Calculated distance to the site's neighbours and change in volume per atom of 10 point defects in crystals that contain tantalum are given below. Method: PBE+D3(BJ). Program: VASP.

```json
[
  {"crystal": "TaMoSe3S", "crystal structure": "P3m1", "defect": "P-doped, cell of 24 atoms", "mean distance to neighbours (Å)": 2.44, "change in volume (%)": -1.44},
  {"crystal": "TaWS4", "crystal structure": "P-6m2", "defect": "Cr-doped, +1% biaxial strain in the (0001) plane, cell of 24 atoms", "mean distance to neighbours (Å)": 2.37, "change in volume (%)": -0.55},
  {"crystal": "TaMo3Te2S6", "crystal structure": "P-6m2", "defect": "Bi-doped, cell of 36 atoms", "mean distance to neighbours (Å)": 2.91, "change in volume (%)": 0.07},
  {"crystal": "TaWSe2S2", "crystal structure": "P-6m2", "defect": "25% As", "mean distance to neighbours (Å)": 2.79, "change in volume (%)": 0.13},
  {"crystal": "TaSnSe4", "crystal structure": "P-3m1", "defect": "25% Nb", "mean distance to neighbours (Å)": 2.63, "change in volume (%)": 0.16},
  {"crystal": "TaSnSe2S2", "crystal structure": "P3m1", "defect": "12.5% Cl", "mean distance to neighbours (Å)": 2.72, "change in volume (%)": 1.20},
  {"crystal": "TaS2", "crystal structure": "R-3m", "defect": "Cl-doped, cell of 24 atoms", "mean distance to neighbours (Å)": 2.61, "change in volume (%)": 1.38},
  {"crystal": "TaReMo2S8", "crystal structure": "Imm2", "defect": "6.25% Sb", "mean distance to neighbours (Å)": 2.77, "change in volume (%)": 2.13},
  {"crystal": "Ta2CS2", "crystal structure": "R-3m", "defect": "I-doped, cell of 35 atoms", "mean distance to neighbours (Å)": 2.85, "change in volume (%)": 3.46},
  {"crystal": "TaMoSeS3", "crystal structure": "P3m1", "defect": "Sb-doped, cell of 24 atoms", "mean distance to neighbours (Å)": 2.58, "change in volume (%)": 4.06}
]
```

Distance to the site's neighbours: maximum 2.91 Å (Bi-doped TaMo3Te2S6), minimum 2.37 Å (Cr-doped TaWS4). In this table, distance to the site's neighbours does not follow change in volume per atom in any clear way.